The table below covers 13 crystals that contain chlorine. Its columns give the volume per atom, formation energy and band gap. None of these values was measured. They come from r2SCAN calculations in VASP.

| crystal | structure | volume per atom (Å³) | formation energy (eV/atom) | band gap (eV) |
|---|---|---|---|---|
| PbClF | P6_3/mmc | 21.08 | -1.9636 | 3.9 |
| Rb2LiInCl6 | R-3m | 26.64 | -1.9146 | 4.0 |
| Cs2CdPbCl6 | P4/mmm | 32.86 | -1.7527 | 1.7 |
| RbTlCl3 | Fm-3m | 34.17 | -1.4827 | 1.1 |
| CsRbAgBiCl6 | F-43m | 31.22 | -1.5453 | 2.2 |
| Cs2InAgCl2F4 | I4/mmm | 23.01 | -2.2715 | 2.6 |
| AgHgSCl | Pmma | 25.65 | -0.4558 | 1.7 |
| Ba2Cl2O | Cmmm | 27.99 | -2.8066 | 3.5 |
| ZnSiCl6 | P3 | 22.08 | -1.0990 | 2.2 |
| RbAuCl4 | P2_1/c | 30.38 | -1.1246 | 1.7 |
| YClO | P4/nmm | 16.90 | -3.4559 | 5.6 |
| Cu2ClF | P4/mmm | 13.85 | -0.7031 | 0.2 |
| Cs3P2BrCl8 | C2/m | 30.93 | -1.3998 | 2.3 |

The largest band gap belongs to YClO (5.6 eV). The smallest band gap belongs to Cu2ClF (0.2 eV). The formation energy and the band gap mostly move in opposite directions here. Where the formation energy is higher, the band gap is usually smaller. Take ZnSiCl6 and RbTlCl3. The formation energy of ZnSiCl6 is higher, -1.0990 eV/atom against -1.4827 eV/atom. But its band gap is larger, 2.2 eV against 1.1 eV. A calculated crystal is not always a real one. Calculations of this kind do not show whether all of these can be made, and some exist only on paper.